For 9 crystals of space group Pm that contain tellurium I calculated the mean nearest-neighbour distance, lattice parameter b and density with rev-vdW-DF2, using VASP, and collected the results in the table below.

| crystal | mean nearest-neighbour distance (Å) | b (Å) | density (g/cm³) |
|---|---|---|---|
| Ge4TeSe3 | 2.61 | 3.98 | 5.5 |
| W2Mo2Te6SeS | 2.61 | 3.46 | 8.3 |
| Ge8Te3Se4S | 2.62 | 4.03 | 5.4 |
| ZrMoTe3Se | 2.72 | 3.62 | 6.8 |
| Sn8Te2Se3S3 | 2.75 | 4.19 | 5.7 |
| Sn8Te3Se4S | 2.81 | 4.28 | 6.0 |
| MgGeTe3 | 2.83 | 4.33 | 5.3 |
| Sc3Ge2BiTe8 | 2.88 | 4.13 | 6.0 |
| Pb8Te3Se4S | 3.05 | 4.44 | 8.0 |

On the whole, mean nearest-neighbour distance and lattice parameter b rise together here. Where the mean nearest-neighbour distance is larger, the lattice parameter b is usually larger as well. Compare Sc3Ge2BiTe8 with Sn8Te3Se4S. Although Sc3Ge2BiTe8 has the larger mean nearest-neighbour distance, 2.88 Å against 2.81 Å, its lattice parameter b of 4.13 Å is smaller than that of Sn8Te3Se4S, 4.28 Å. The series Ge8Te3Se4S 4.03 Å, Sn8Te3Se4S 4.28 Å, Pb8Te3Se4S 4.44 Å swaps a single element for the next one down its group, and the lattice parameter b increases every time. Of all the entries, W2Mo2Te6SeS has the smallest lattice parameter b (3.46 Å), while Pb8Te3Se4S has the largest (4.44 Å).